This table brings together the densities of states near the Fermi level of 18 crystals that contain gold. The numbers come from calculations with OFR2 in VASP. The mean atomic mass in the table is not a calculated result but follows directly from each formula.

```
crystal        structure  mean atomic mass (u)  DOS within 0.2 eV of the Fermi level (states/eV per atom)
Ti3Au              Pm-3n                    85                                                      0.926
BaAl2AuGe           I4mm                    92                                                      0.296
BaAuSi2Ge           I4mm                    93                                                      0.236
NiAuSn4           P4/mmm                   122                                                      0.397
BaIn2AuGe           I4mm                   127                                                      0.323
AuPdSn4           P4/mmm                   130                                                      0.379
CuAu           CsCl type                   130                                                      0.300
InAg2Au           P4/mmm                   132                                                      0.281
Nb3Au2            I4/mmm                   135                                                      0.679
CdAu2GeTe4         I-42m                   136                                                      0.102
CdAu2SnTe4         I-42m                   142                                                      0.094
InAuSn      half-Heusler                   144                                                      0.335
AuSn           NiAs type                   158                                                      0.322
AuSn           CsCl type                   158                                                      0.423
AuSn                R-3m                   158                                                      0.427
VAu3          Cu3Au type                   160                                                      0.842
Au5Sn                R32                   184                                                      0.274
Au3Pt2              R-3m                   196                                                      0.448
```

The highest density of states near the Fermi level belongs to Ti3Au and the lowest density of states near the Fermi level to CdAu2SnTe4, with 0.926 states/eV per atom and 0.094 states/eV per atom respectively. The mean atomic mass does not follow the density of states near the Fermi level in any obvious way here. Splitting the table helps here: crystals that contain germanium (4 of them) average 0.239 states/eV per atom in density of states near the Fermi level, the remaining ones 0.438 states/eV per atom.